The values below are change in volume per atom, density of states near the Fermi level and distance to the site's neighbours of 10 point defects in crystals that contain boron, computed with PBE as implemented in GPAW.

| crystal | crystal structure | defect | change in volume (%) | DOS within 0.4 eV of the Fermi level (states/eV per atom) | mean distance to neighbours (Å) |
|---|---|---|---|---|---|
| FeCoMo4B4 | P4/m | 12.5% Ga | 5.192 | 0.655 | 2.130 |
| WB2 | P6_3/mmc | 12.5% Al | 11.587 | 0.408 | 2.156 |
| TaB2 | P6/mmm | 6.25% P, +0.75% biaxial strain in the (0001) plane | 2.649 | 0.366 | 1.914 |
| Nb3B4 | Immm | 6.67% Cr, −2% biaxial strain in the (001) plane | −0.578 | 0.330 | 2.402 |
| ZrTaB2 | R-3m | 12.5% Cl | 3.348 | 0.318 | 2.508 |
| LiGeB4 | Pmmm | Pb-doped, cell of 24 atoms | 7.565 | 0.259 | 2.782 |
| Be2B | antifluorite | Ni-doped, cell of 48 atoms | 0.860 | 0.241 | 1.963 |
| ZrAlB4 | Pmmm | 25% Cd, +1% biaxial strain in the (001) plane | 0.800 | 0.165 | 2.551 |
| HfB2 | P6/mmm | 25% Mg | −0.706 | 0.151 | 2.515 |
| CrWB8 | C2/m | 6.25% C | −0.756 | 0.147 | 1.753 |

Of all entries, FeCoMo4B4 with 12.5% Ga has the highest density of states near the Fermi level, 0.655 states/eV per atom, and CrWB8 with 6.25% C the lowest, 0.147 states/eV per atom. Most crystals with a larger change in volume per atom also show a higher density of states near the Fermi level, although the pattern is not strict. Against this tendency, Pb-doped LiGeB4 combines a larger change in volume per atom than TaB2 with 6.25% P (7.565 % against 2.649 %) with a density of states near the Fermi level that is lower (0.259 states/eV per atom against 0.366 states/eV per atom).